Here we collect the substitution energy, change in volume per atom, distance to the site's neighbours and maximum gap near the Fermi level of 12 point defects in crystals that contain silicon. The values come from calculations with PBE, run in VASP.

```
crystal     crystal structure                                                               defect  substitution energy (eV)  change in volume (%)  mean distance to neighbours (Å)  max. gap near the Fermi level (eV)
TiSiC2                   P3m1                                           Sc-doped, cell of 36 atoms                     1.265                  1.13                             2.19                                0.73
Ti2Pt2SiGe              P-4m2                                           As-doped, cell of 24 atoms                     0.769                  0.21                             2.61                                0.85
Si                    diamond                                            B-doped, cell of 54 atoms                     0.853                 -1.67                             2.10                                0.57
SiC                     I-4m2  In-doped, −1.2% biaxial strain in the (001) plane, cell of 32 atoms                     4.561                  1.97                             2.14                                1.11
Be2SiGeAs4                I-4                                           Al-doped, cell of 40 atoms                    -0.066                  0.39                             2.46                                0.56
Si2GeO6                    C2                                            B-doped, cell of 36 atoms                     4.096                 -3.38                             1.48                                4.18
Si7Ge3                   Imm2                                           Al-doped, cell of 30 atoms                     0.643                  0.44                             2.44                                0.45
RuSi                    P2_13                                           As-doped, cell of 32 atoms                     1.357                  0.93                             2.77                                0.26
Y3SiBrN4                P-43m                                           In-doped, cell of 36 atoms                     3.911                 -0.01                             2.52                                1.57
Si5Ge                    C2/m                                           Sn-doped, cell of 24 atoms                     0.582                  2.05                             2.55                                0.47
MgSiN2                   R-3m                                           In-doped, cell of 28 atoms                     6.101                  4.93                             2.29                                3.12
SiGeO4                P-42_1m                                           Ga-doped, cell of 24 atoms                     1.009                  1.05                             1.96                                2.81
```

- The maximum gap near the Fermi level tends to follow the substitution energy. When the substitution energy is higher, the maximum gap near the Fermi level is mostly larger.
- As-doped RuSi and As-doped Ti2Pt2SiGe break the pattern. The substitution energy is 1.357 eV for As-doped RuSi and 0.769 eV for As-doped Ti2Pt2SiGe. The maximum gap near the Fermi level is 0.26 eV for As-doped RuSi and 0.85 eV for As-doped Ti2Pt2SiGe, so that of As-doped RuSi is smaller.
- The maximum gap near the Fermi level ranges from 0.26 eV for As-doped RuSi to 4.18 eV for B-doped Si2GeO6.

The defect energies assume neutral defects. Atoms are exchanged with the pure elements.